Below are calculated minimum optical phonon frequency, density of states near the Fermi level and maximum zone-centre phonon frequency without LO shift for 6 crystals that contain fluorine. The method throughout is PBE, and the code is SIESTA 5.4.2.

```
crystal  structure  min. optical phonon at Γ (cm⁻¹)  DOS within 0.2 eV of the Fermi level (states/eV per atom)  max. phonon at Γ, no LO shift (cm⁻¹)
Li3AuF4     I4/mmm                           -137.3                                                       0.08                                533.14
MgFeF4        Cmmm                             48.1                                                       0.58                                479.08
VNiF           R3m                            105.3                                                       0.97                                457.57
LiTaF3    P6_3/mmc                           -107.5                                                       1.02                                564.21
MgCuNF        P3m1                            -80.9                                                       1.18                                658.10
TlO4F        F-43m                           -603.4                                                       2.33                                599.94
```

If you sort by density of states near the Fermi level, you will see the maximum zone-centre phonon frequency without LO shift climb along with it for most of the crystals, though not for every one. For VNiF and Li3AuF4 the rule breaks down. The density of states near the Fermi level is 0.97 states/eV per atom for VNiF and 0.08 states/eV per atom for Li3AuF4, while the maximum zone-centre phonon frequency without LO shift is 457.57 cm⁻¹ for VNiF and 533.14 cm⁻¹ for Li3AuF4, so the maximum zone-centre phonon frequency without LO shift of VNiF is lower. No crystal in the table has a density of states near the Fermi level above that of TlO4F (2.33 states/eV per atom) or below that of Li3AuF4 (0.08 states/eV per atom).

A negative number in this phonon table stands for an imaginary frequency. When one appears, the structure is not stable in this form.